### Crystals of space group Cm: density, mean nearest-neighbour distance and minimum direct gap

The table below lists the density, mean nearest-neighbour distance and minimum direct gap of 9 crystals of space group Cm, all calculated with r2SCAN in VASP.

```
crystal      density (g/cm³)  mean nearest-neighbour distance (Å)  minimum direct gap (eV)
YAl3B2N6                3.58                                 1.69                     1.25
Sc4AsN3                 3.59                                 2.17                     1.75
B2AsP                   4.19                                 1.99                     1.57
Al2InBAs4               4.57                                 2.30                     0.28
BaSrAs2O6               5.21                                 1.93                     2.21
CdSiO3                  5.25                                 1.80                     0.31
AlGa2In3Sb6             5.36                                 2.72                     0.30
Cd4TeSe2S               5.40                                 2.63                     0.89
BaAg2GeSe3S             5.53                                 2.51                     1.01
```

There is a general tendency for the density to be higher where the mean nearest-neighbour distance is larger, with some exceptions. One exception is Sc4AsN3 compared with CdSiO3: the mean nearest-neighbour distance of Sc4AsN3 is larger (2.17 Å against 1.80 Å), but its density is lower, at 3.59 g/cm³ against 5.25 g/cm³. A further case is AlGa2In3Sb6 versus BaAg2GeSe3S: with 2.72 Å against 2.51 Å, AlGa2In3Sb6 has a larger mean nearest-neighbour distance, but with 5.36 g/cm³ against 5.53 g/cm³, its density is lower. The mean density is 4.11 g/cm³ among the 3 crystals that contain boron and 5.06 g/cm³ among the remaining ones. These results don't settle whether all of the crystals can be made. Some are known only from calculations.